We ran PBE+D3(BJ) calculations in SIESTA for 13 crystals of space group Cm, and the table shows the resulting effective hole mass, volume per atom and formation energy. Keep in mind that the mean atomic mass comes from the chemical formula, not from the calculations.

| crystal | hole mass (mₑ) | volume per atom (Å³) | mean atomic mass (u) | formation energy (eV/atom) |
|---|---|---|---|---|
| Zn3CdO4 | 0.31 | 13.20 | 46.57 | -1.3382 |
| Mg2Zn2Cd2S5O | 0.58 | 20.65 | 48.37 | -1.0921 |
| Al2GaSe2S | 0.40 | 23.79 | 52.28 | -0.7279 |
| Al3Ga2InSe4S2 | 0.36 | 24.60 | 59.60 | -0.6890 |
| Ga4Se3S | 0.24 | 23.79 | 68.48 | -0.6415 |
| Al2GaIn3Se4S2 | 0.29 | 25.76 | 70.68 | -0.6294 |
| ZnIn2TeSe3 | 0.19 | 29.04 | 94.22 | -0.4927 |
| AlGa2In3N6 | 0.27 | 13.50 | 49.58 | -0.4843 |
| Al7SbAs2P4 | 0.35 | 22.27 | 41.74 | -0.4540 |
| Al6Ga2SbP7 | 0.30 | 21.46 | 39.99 | -0.4451 |
| GaInN2 | 0.16 | 13.75 | 53.14 | -0.3462 |
| Al2Ga2SbAs3 | 0.13 | 24.67 | 67.49 | -0.2981 |
| Ga5InAs5P | 0.07 | 23.69 | 72.42 | -0.2839 |

As a rule of thumb for this set, the larger the effective hole mass, the lower the formation energy, with some exceptions. An example that goes the other way: the effective hole mass of Al7SbAs2P4 (0.35 mₑ) is larger than that of Ga4Se3S (0.24 mₑ), and still Al7SbAs2P4 has a higher formation energy, -0.4540 eV/atom compared with -0.6415 eV/atom. Of all entries, Ga5InAs5P has the smallest effective hole mass and Mg2Zn2Cd2S5O the largest, at 0.07 mₑ and 0.58 mₑ respectively.